# Crystals of the NiAs type that contain sulfur: lattice parameter a and density

The values in the following table are the lattice parameter a and density of 10 crystals of the NiAs type that contain sulfur. I obtained them from PET-OMAD-S calculations carried out in UPET. Of the quantities listed, only the mean atomic mass is not a calculated value, because it is given by the formula.

| crystal | a (Å) | density (g/cm³) | mean atomic mass (u) |
|---|---|---|---|
| LuS | 3.60 | 8.9 | 103.52 |
| ZnS | 3.57 | 5.1 | 48.72 |
| CdS | 3.81 | 6.0 | 72.23 |
| MgS | 3.62 | 2.7 | 28.18 |
| TiS | 3.21 | 4.7 | 39.96 |
| PbS | 4.08 | 7.6 | 119.63 |
| CoS | 3.31 | 6.4 | 45.50 |
| PdS | 3.59 | 7.3 | 69.24 |
| BaS | 4.39 | 4.4 | 84.70 |
| HgS | 3.84 | 9.3 | 116.33 |

I see a general tendency for the lattice parameter a to be larger in crystals whose mean atomic mass is higher. The lattice parameter a of ZnS is smaller than that of MgS (3.57 Å against 3.62 Å), even though ZnS has the higher mean atomic mass (48.72 u against 28.18 u).

Another case that does not fit is LuS compared with CdS. With 103.52 u against 72.23 u, LuS has the higher mean atomic mass, and still its lattice parameter a of 3.60 Å is smaller than the 3.81 Å I obtain for CdS. I find the largest lattice parameter a for BaS and the smallest for TiS, at 4.39 Å and 3.21 Å respectively.